Calculations with PET-OMat-S in UPET 0.3.1 gave the Debye temperature and formation energy of 10 crystals that contain ruthenium, which are collected in the table below.

\begin{tabular}{lrrr}
\hline
crystal & structure & elastic Debye temperature (K) & formation energy (eV/atom) \\
\hline
Co3RuSi8 & Pm-3m & 500 & -0.388 \\
Al3Ni2Ru & Cmmm & 499 & -0.681 \\
CoRu & P4/nmm & 495 & 0.162 \\
Ru8W & I4/mmm & 467 & 0.095 \\
Zr3VRuMoSi3 & Pm & 454 & -0.755 \\
Co6PdRu & Pmm2 & 453 & 0.117 \\
NiPdPtRu3 & Pmm2 & 417 & 0.172 \\
HfRuN2 & P-3m1 & 402 & -0.489 \\
Pt3Ru3W2 & P-6m2 & 378 & -0.176 \\
NiPd2RuSi8 & Cm & 255 & -0.291 \\
\hline
\end{tabular}

- No crystal in the table exceeded Co3RuSi8 in Debye temperature (500 K), and none fell below NiPd2RuSi8 (255 K).
- No clear relation between the formation energy and the Debye temperature was apparent in this table.
- For the 3 crystals in the table that contain palladium, the Debye temperature averaged 375 K. The remaining crystals averaged 456 K.